Maximum shift of a host atom, defect formation energy and maximum gap near the Fermi level of point defects in crystals that contain magnesium

For 11 point defects in crystals that contain magnesium, the maximum shift of a host atom, defect formation energy and maximum gap near the Fermi level were calculated with r2SCAN in VASP and are given in the table.

```
crystal      crystal structure                                               defect  max. shift of a host atom (Å)  defect formation energy (eV)  max. gap near the Fermi level (eV)
Mg2ZnCdS4                  R3m                  Mg-on-Zn antisite, cell of 32 atoms                           0.07                         -1.44                                 2.6
MgZnO2                  P4/mmm  O vacancy (next to 2 Mg and 4 Zn), cell of 31 atoms                           0.15                          5.33                                 2.3
MgSb2O6               P4_2/mnm                     O interstitial, cell of 37 atoms                           0.73                          2.41                                 2.2
MgMnO2                  P2_1/m                     O interstitial, cell of 33 atoms                           0.76                          2.05                                 2.1
MgSe2O5                   Pbcn                         Mg vacancy, cell of 31 atoms                           1.15                          8.75                                 2.1
Mg3Zn2CdSe6               P3m1    Mg-on-Zn antisite (site 2 of 2), cell of 36 atoms                           0.09                         -1.35                                 2.0
MgS                  rock salt                          S vacancy, cell of 53 atoms                           0.07                          1.45                                 1.7
Mg2SeS                      Cm           Mg vacancy (site 6 of 6), cell of 35 atoms                           1.20                          5.69                                 1.7
Mg3CdTeS3                 P3m1  S vacancy (next to 3 Cd and 1 Mg), cell of 31 atoms                           0.86                          3.54                                 1.2
MgBe2As2                 P-3m1                  Be-on-Mg antisite, cell of 45 atoms                           0.12                          1.94                                 0.8
MgZn2CdO4                  R3m                  Cd-on-Mg antisite, cell of 32 atoms                           0.24                          3.64                                 0.7
```

For the 4 crystals that contain zinc, the mean maximum shift of a host atom is 0.14 Å, against 0.70 Å for the rest. Crystals with a larger maximum shift of a host atom tend to have a higher defect formation energy. The O interstitial in MgMnO2 and the O vacancy in MgZnO2 are one exception to this tendency: the O interstitial in MgMnO2 has the larger maximum shift of a host atom (0.76 Å against 0.15 Å), yet its defect formation energy is lower (2.05 eV against 5.33 eV).

Only neutral defects are included. Atoms added or removed are exchanged with the pure elements.